This section collects Poisson's ratio and formation energy for 12 crystals that contain zirconium. The values are results of PET-OMAD-S calculations carried out with UPET.

```
crystal	structure	Poisson's ratio	formation energy (eV/atom)
ZrTa	Cmmm	0.4319	0.1311
ZrTa6C7	Immm	0.2744	-0.7431
ZrHf6InN8	Fm-3m	0.2675	-1.6045
ZrTa3C4	C2/m	0.2673	-0.7953
Zr2HfTiN4	P2/m	0.2660	-1.9384
Zr5HfAl2N2	Amm2	0.2477	-1.0766
ZrTaC2	P4/mmm	0.2436	-0.8514
ZrHfSi4	F222	0.2325	-0.6339
Zr2Hf3C2N3	Cm	0.2270	-1.6346
ZrHf4C5	C2/m	0.2198	-0.9939
ZrTaMoSi6	P2	0.2194	-0.5755
Zr2Ti2C3N	R-3m	0.2081	-1.1559
```

Among these crystals, ZrTa has the highest formation energy (0.1311 eV/atom), while Zr2HfTiN4 has the lowest (-1.9384 eV/atom). The Poisson's ratio does not follow the formation energy in any evident way for this set of crystals.